For 13 films with (010) faces, band gap and electron affinity were calculated with HSE06@PBE, using GPAW. The results are tabulated below. The crystal structures used here had been relaxed with PBEsol.

```
crystal             crystal structure              film  band gap (eV)  electron affinity (eV)
Al2In3As2P3(010)                   Cm             6.1 Å            1.1                   4.530
GaIn4AsP4(010)                     Cm             6.2 Å            1.1                   4.469
Al4GaAs5(010)                    Imm2            10.1 Å            1.4                   4.226
Ga5AsP4(010)                       Cm             7.8 Å            1.9                   3.857
Ge3Sn3Te3SeS2(010)                 Cm            12.4 Å            1.1                   3.807
GeTe2O6(010)                   P2_1/c             6.9 Å            3.7                   3.681
Si3Ge(010)                       Imm2  19.2 Å, H-capped            1.1                   3.605
Pb6SeS5(010)                     C2/m            12.6 Å            1.4                   3.366
LiC(010)                         Immm            12.1 Å            4.0                   3.182
SiGe(010)                        Imm2   5.9 Å, H-capped            2.1                   2.947
HfGeO4(010)                    P2_1/m             7.8 Å            5.8                   2.940
SrCl2(010)                       Pnnm            13.3 Å            6.4                   2.137
SrSiN2(010)                    P2_1/c            10.9 Å            3.2                   1.263
```

- At the top of the electron affinity range is Al2In3As2P3(010) with 4.530 eV. At the bottom is SrSiN2(010) with 1.263 eV.
- As a rule, the electron affinity is smaller in crystals whose band gap is larger.
- Compare Al4GaAs5(010) and Si3Ge(010): band gap is 1.4 eV and 1.1 eV, electron affinity is 4.226 eV and 3.605 eV. So Al4GaAs5(010) has the larger band gap but the larger electron affinity.
- GeTe2O6(010) is also an exception: it has the larger band gap (3.7 eV against 1.4 eV for Pb6SeS5(010)), yet its electron affinity is larger, at 3.681 eV against 3.366 eV.
- Mean electron affinity: 4.271 eV for the 4 crystals that contain arsenic, 2.992 eV for the rest.